# Calculated values of elastic constant C13, density and elastic constant C44 across crystals that contain gallium

For 11 crystals that contain gallium, the elastic constant C13, density and elastic constant C44 were calculated with SevenNet-0+D3(BJ) using SevenNet, and the results are collected in the table below. Whether each of these crystals can be made is not something this type of calculation can establish, and some exist only on paper.

```
crystal,structure,C13 (GPa),density (g/cm³),C44 (GPa)
ScAl2GaN4,P-42m,156.02,4.008,104.70
ScAl2GaO6,R3,124.52,4.596,98.86
ScAlGa2O6,R3,124.22,5.118,78.45
Y2GaInO6,P-6m2,123.37,5.631,72.63
GaInN2,P3m1,97.28,6.497,54.90
ZnGaTlO4,R3m,124.38,7.615,43.96
Al2GaIn4P7,R3m,49.56,4.106,22.54
AlGaIn2Se6,P-6m2,45.30,5.430,19.22
Ga4BiSb3,P-4m2,38.98,5.995,17.88
Al2GaInSe6,R3,52.97,5.404,15.01
Ga2Tl2TeSe3,P3m1,15.28,6.529,2.99
```

Crystals with a higher elastic constant C13 generally have a higher elastic constant C44 as well, although the trend is not without exceptions. Compare ZnGaTlO4 with Y2GaInO6: the former has the higher elastic constant C13, at 124.38 GPa against 123.37 GPa, but its elastic constant C44 of 43.96 GPa is lower than the 72.63 GPa of Y2GaInO6.

In terms of elastic constant C13, the extremes are ScAl2GaN4 (156.02 GPa) and Ga2Tl2TeSe3 (15.28 GPa). ScAl2GaO6 and ZnGaTlO4 have almost the same elastic constant C13 (124.52 GPa and 124.38 GPa) but clearly different values of elastic constant C44 (98.86 GPa and 43.96 GPa).